## Band gap, mean nearest-neighbour distance and formation energy in crystals that contain carbon

I ran r2SCAN+D3(BJ) calculations in VASP for 6 crystals that contain carbon, and the table collects the resulting band gap, mean nearest-neighbour distance and formation energy.

```json
[
  {"crystal": "LiH3CO3", "structure": "Pna2_1", "band gap (eV)": 5.769, "mean nearest-neighbour distance (Å)": 1.20, "formation energy (eV/atom)": -1.322},
  {"crystal": "CS2", "structure": "Pnma", "band gap (eV)": 3.091, "mean nearest-neighbour distance (Å)": 1.55, "formation energy (eV/atom)": 0.180},
  {"crystal": "Si4PbC5", "structure": "P3m1", "band gap (eV)": 0.146, "mean nearest-neighbour distance (Å)": 1.90, "formation energy (eV/atom)": 0.168},
  {"crystal": "TaNbSb2C4", "structure": "P3m1", "band gap (eV)": 0.000, "mean nearest-neighbour distance (Å)": 2.10, "formation energy (eV/atom)": 0.598},
  {"crystal": "SiAs2C", "structure": "Pmn2_1", "band gap (eV)": 0.000, "mean nearest-neighbour distance (Å)": 1.97, "formation energy (eV/atom)": 0.531},
  {"crystal": "SiP2C", "structure": "Pmn2_1", "band gap (eV)": 0.000, "mean nearest-neighbour distance (Å)": 1.89, "formation energy (eV/atom)": 0.360}
]
```

TaNbSb2C4 has the highest formation energy here (0.598 eV/atom), while LiH3CO3 sits at the other end with -1.322 eV/atom. The formation energy and the band gap largely move against each other: the higher the one, the smaller the other, as a rule. The tendency does not hold for CS2 compared with Si4PbC5. Although the formation energy of CS2 is higher (0.180 eV/atom against 0.168 eV/atom), its band gap, 3.091 eV, is larger than the 0.146 eV of Si4PbC5.